Mean nearest-neighbour distance and surface energy, films with (10-10) faces

Below are mean nearest-neighbour distance and surface energy of 11 films with (10-10) faces. All values were calculated with PET-OMat-S in UPET.

```
crystal,crystal structure,film,mean nearest-neighbour distance (Å),surface energy (J/m²)
Zr2TaC3(10-10),P-3m1,11.2 Å,2.19,3.05
CrMo3N4(10-10),P-3m1,9.8 Å,2.08,1.66
Sc2AlN3(10-10),P-3m1,5.3 Å,1.94,2.35
NiPdSi(10-10),P-62m,15.9 Å,2.36,1.67
TiVC2(10-10),R-3m,4.3 Å,1.97,3.59
InAg3(10-10),P-3m1,5.2 Å,2.85,0.47
TiCuSn(10-10),P6_3mc,7.7 Å,2.66,1.36
AlP(10-10),wurtzite,10.1 Å,2.33,0.79
Co2NiSi6(10-10),P-3m1,6.5 Å,2.29,1.72
Nb2Al3Ni(10-10),P6_3/mmc,13.3 Å,2.58,1.95
AgPtBi2(10-10),P-3m1,11.5 Å,2.83,0.49
```

A higher surface energy generally goes with a smaller mean nearest-neighbour distance here, though not in every case. Nb2Al3Ni(10-10) and CrMo3N4(10-10) go against this: Nb2Al3Ni(10-10) has the higher surface energy (1.95 J/m² against 1.66 J/m²) but the larger mean nearest-neighbour distance (2.58 Å against 2.08 Å). TiVC2(10-10) has the highest surface energy at 3.59 J/m². InAg3(10-10) has the lowest surface energy at 0.47 J/m².